**Calculated effective hole mass, minimum optical phonon frequency and maximum zone-centre phonon frequency without LO shift of crystals of space group R-3**

Each row of the table belongs to one of 7 crystals of space group R-3 and gives effective hole mass, minimum optical phonon frequency and maximum zone-centre phonon frequency without LO shift, calculated with r2SCAN+rVV10 in the unnamed code.

```
crystal,hole mass (mₑ),min. optical phonon at Γ (cm⁻¹),"max. phonon at Γ, no LO shift (cm⁻¹)"
ScInO3,1.8,144.8,638.3
Li2ReCl6,2.0,91.8,353.0
ScCl3,1.5,86.0,358.4
La2SnPbO6,1.7,82.8,619.3
La2HfPbO6,0.9,71.8,668.3
La2ZrPbO6,0.9,70.7,654.6
Ag2ReCl6,1.6,17.5,349.7
```

A mean effective hole mass of 1.2 mₑ belongs to the 3 crystals that contain lead. For the remaining crystals it is 1.7 mₑ. A tendency is clear: where the minimum optical phonon frequency is higher, the effective hole mass is mostly larger too. Against the trend, the effective hole mass of La2HfPbO6 (0.9 mₑ) is smaller than that of Ag2ReCl6 (1.6 mₑ), even though the minimum optical phonon frequency of La2HfPbO6 is higher, 71.8 cm⁻¹ against 17.5 cm⁻¹.